The values in the table are not measured but calculated: mean nearest-neighbour distance and lattice parameter c for 8 crystals of space group I-42d that contain nitrogen, obtained with PET-OMAD-S+D3(BJ) in UPET 0.3.1.

```
crystal  mean nearest-neighbour distance (Å)  c (Å)
MgSnN2                                 2.067   9.50
InAlN2                                 1.954   9.16
Hf2GeN4                                1.913   6.53
Ge2SiN4                                1.766   6.55
Hf2SiN4                                1.830   6.51
MgGeN2                                 1.913   8.46
MgSiN2                                 1.830   7.87
Zr2SiN4                                1.833   6.60
```

The mean nearest-neighbour distance ranges from 1.766 Å for Ge2SiN4 up to 2.067 Å for MgSnN2. If we order the crystals by lattice parameter c, the mean nearest-neighbour distance mostly increases along the list as well. A case that runs against it is MgSiN2, whose lattice parameter c of 7.87 Å exceeds the 6.53 Å of Hf2GeN4, while its mean nearest-neighbour distance of 1.830 Å is smaller than the value for Hf2GeN4, 1.913 Å. When one element is replaced by the one below it in the periodic table, the mean nearest-neighbour distance goes up each time (MgSiN2 1.830 Å, MgGeN2 1.913 Å, MgSnN2 2.067 Å).